## Results for crystals that contain nitrogen: mean nearest-neighbour distance, minimum direct gap and Young's modulus

For 8 crystals that contain nitrogen, the mean nearest-neighbour distance, minimum direct gap and Young's modulus were calculated with PBE, using Quantum ESPRESSO 7.5. The results are given in the table below. It should be kept in mind that some of these crystals exist only on paper. Calculations like these cannot show whether they can be made.

```
crystal,structure,mean nearest-neighbour distance (Å),minimum direct gap (eV),Young's modulus (GPa)
BN,zinc blende,1.5693,8.8,858.1
B2PN,P3m1,1.6992,1.0,430.8
Si3N4,I-43d,1.7567,4.2,374.0
Al2B3PN4,Imm2,1.7606,1.1,410.6
ScAl2InN4,I-4,1.9730,2.7,186.4
GaN,rock salt,2.1351,2.4,345.6
ScAlN2,P4/mmm,2.1642,0.8,400.1
Sc2AlInN4,Pmmm,2.1694,0.9,328.8
```

In most cases, a higher Young's modulus goes together with a smaller mean nearest-neighbour distance. Comparing ScAlN2 with ScAl2InN4 shows an exception. The Young's modulus of ScAlN2 is higher (400.1 GPa against 186.4 GPa), while its mean nearest-neighbour distance is larger (2.1642 Å against 1.9730 Å). Of the crystals in the table, BN has the highest Young's modulus, at 858.1 GPa, and ScAl2InN4 has the lowest, at 186.4 GPa.